# The electron affinity, minimum direct gap and surface energy relative to the bulk and H2 of films that contain tin

The table lists the electron affinity, minimum direct gap and surface energy relative to the bulk and H2 of 8 films that contain tin. All values were calculated with PBE in VASP.

| crystal | crystal structure | film | electron affinity (eV) | minimum direct gap (eV) | surface energy against bulk and H2 (J/m²) |
|---|---|---|---|---|---|
| SnC(110) | zinc blende | 5.4 Å, H-capped | 2.36 | 2.463 | −0.241 |
| Si3Sn(100) | Pmma | 4.0 Å, H-capped | 3.50 | 1.342 | 0.149 |
| Si4GeSn(010) | Imm2 | 6.1 Å, H-capped | 3.52 | 1.092 | 0.180 |
| Si3GeSn2(100) | Imm2 | 8.3 Å, H-capped | 3.74 | 0.739 | 0.213 |
| SiSn(110) | zinc blende | 4.3 Å, H-capped | 3.12 | 2.001 | 0.269 |
| Si2Sn(010) | Imm2 | 6.2 Å, H-capped | 3.75 | 1.095 | 0.288 |
| Si2GeSn3(010) | Imm2 | 4.3 Å, H-capped | 3.90 | 0.603 | 0.309 |
| Ge3Sn(11-20) | P3m1 | 8.4 Å, H-capped | 3.70 | 0.979 | 0.314 |

In most cases, a larger electron affinity goes with a smaller minimum direct gap. Exceptions may occur. Si2Sn(010) is an exception. Its electron affinity is larger than that of Ge3Sn(11-20) (3.75 eV against 3.70 eV). Yet its minimum direct gap, 1.095 eV, is larger than that of Ge3Sn(11-20), 0.979 eV. Of all entries, the minimum direct gap of SnC(110) is largest (2.463 eV). That of Si2GeSn3(010) is smallest (0.603 eV).